**A survey of crystals that contain hydrogen by calculated effective electron mass, shear modulus and electronic permittivity**

Calculations with PBEsol in VASP supply the effective electron mass, shear modulus and electronic permittivity of the 12 crystals that contain hydrogen gathered in the following table.

```
crystal        structure  electron mass (mₑ)  shear modulus (GPa)  electronic relative permittivity
CsH            rock salt                 0.4                  7.5                              3.29
Cs4H3F             Pm-3m                 0.4                  8.6                              3.13
Rb3KH4             Pm-3m                 0.5                  9.5                              2.93
RbK3H4             Pm-3m                 0.5                 10.5                              2.88
KH             rock salt                 0.5                 11.2                              2.85
Na4H3I             Pm-3m                 0.5                 12.2                              3.35
SrMgFeH6           F-43m                 0.9                 22.6                              5.45
Na3LiH4            Pm-3m                 0.6                 23.5                              3.41
AlGa3H12            R-3m                 0.3                 29.4                              5.82
Mg3AsH3            Pm-3m                 0.2                 35.0                              6.22
Ba3Al3SiGe2H3         R3                 0.2                 40.5                             15.27
BaCaLi2H6          Fm-3m                 0.4                 49.1                              5.42
```

A higher electronic permittivity is, for the most part, accompanied by a higher shear modulus. An exception appears with CsH and KH. Although CsH has the higher electronic permittivity (3.29 against 2.85), its shear modulus of 7.5 GPa is lower than the 11.2 GPa of KH. Cs4H3F and RbK3H4 likewise run against the tendency, since Cs4H3F combines a higher electronic permittivity (3.13 versus 2.88 for RbK3H4) with a shear modulus of 8.6 GPa, which is lower than the 10.5 GPa found for RbK3H4. For the 3 crystals that contain potassium, the shear modulus averages 10.4 GPa, whereas the other crystals average 25.4 GPa. At the top of the range in shear modulus stands BaCaLi2H6 with 49.1 GPa, while CsH, with 7.5 GPa, sits at the bottom.